**Computed lattice parameter c and Young's modulus of crystals with the wurtzite structure**

Below are 12 crystals with the wurtzite structure with their lattice parameter c and Young's modulus. Each value was calculated in UPET 0.3.1 with PET-OMat-S+D3(BJ).

```
crystal,c (Å),Young's modulus (GPa)
ZnSe,6.565,71.26
AlN,4.972,306.26
BN,4.202,866.45
HgTe,7.589,35.17
InSb,7.586,43.69
InP,6.824,80.19
MgS,6.382,45.06
InAs,7.092,63.99
CdTe,7.551,33.33
ZnTe,7.060,53.94
GaN,5.205,283.79
MgO,5.039,112.20
```

Among these crystals, the lattice parameter c of HgTe is largest, at 7.589 Å. The lattice parameter c of BN is smallest, at 4.202 Å. In most cases, the Young's modulus is lower where the lattice parameter c is larger. This is a tendency, not a rule. InP is an exception. Its lattice parameter c is larger than that of MgS (6.824 Å against 6.382 Å). Yet its Young's modulus is higher: 80.19 GPa against 45.06 GPa.